Summary of shear modulus, lattice parameter a and transverse speed of sound in crystals of space group I4/mcm that contain tellurium

Here we give calculated shear modulus, lattice parameter a and transverse speed of sound for 6 crystals of space group I4/mcm that contain tellurium. All values come from PBEsol runs in VASP.

| crystal | shear modulus (GPa) | a (Å) | transverse speed of sound (km/s) |
|---|---|---|---|
| SrTe2 | 21.2 | 6.9227 | 1.93 |
| AlInTe2 | 18.8 | 8.3237 | 1.81 |
| InTe | 16.9 | 8.3340 | 1.60 |
| KInTe2 | 11.7 | 8.5611 | 1.52 |
| GaTlTe2 | 16.6 | 8.3476 | 1.49 |
| RbInTe2 | 10.7 | 8.7697 | 1.41 |

The largest lattice parameter a in the table belongs to RbInTe2 (8.7697 Å), the smallest to SrTe2 (6.9227 Å). Ordering the table by shear modulus orders it by lattice parameter a in reverse.